The table below gives formation energy, band gap and density of states near the Fermi level for 11 crystals that contain strontium, calculated with r2SCAN using VASP.

<table>
<tr><th>crystal</th><th>structure</th><th>formation energy (eV/atom)</th><th>band gap (eV)</th><th>DOS within 0.2 eV of the Fermi level (states/eV per atom)</th></tr>
<tr><td>SrNiO2</td><td>Cmcm</td><td>-1.9347</td><td>0.00</td><td>0.35</td></tr>
<tr><td>SrRuO3</td><td>Cmcm</td><td>-1.9968</td><td>0.00</td><td>0.52</td></tr>
<tr><td>Sr2HfCrO6</td><td>Fm-3m</td><td>-3.1918</td><td>0.00</td><td>0.40</td></tr>
<tr><td>BaSrTiNbO6</td><td>F-43m</td><td>-3.3315</td><td>0.00</td><td>0.21</td></tr>
<tr><td>Sr2RuS2O2</td><td>Imm2</td><td>-1.7518</td><td>0.00</td><td>0.42</td></tr>
<tr><td>KSrNbSbO6</td><td>F-43m</td><td>-2.4644</td><td>0.00</td><td>0.15</td></tr>
<tr><td>SrTaO3</td><td>cubic perovskite</td><td>-3.1468</td><td>0.00</td><td>0.23</td></tr>
<tr><td>SrAg2Ge2</td><td>I4/mmm</td><td>-0.3653</td><td>0.00</td><td>0.29</td></tr>
<tr><td>Sr2ZrTaO6</td><td>I4/m</td><td>-3.3871</td><td>0.00</td><td>0.22</td></tr>
<tr><td>SrHg2As2</td><td>P-3m1</td><td>-0.5146</td><td>0.00</td><td>0.06</td></tr>
<tr><td>Sr2NbPbO6</td><td>P4mm</td><td>-2.5449</td><td>0.00</td><td>0.12</td></tr>
</table>

The formation energy ranges from -3.3871 eV/atom for Sr2ZrTaO6 to -0.3653 eV/atom for SrAg2Ge2. Knowing the density of states near the Fermi level of a crystal in this table tells you little about its formation energy.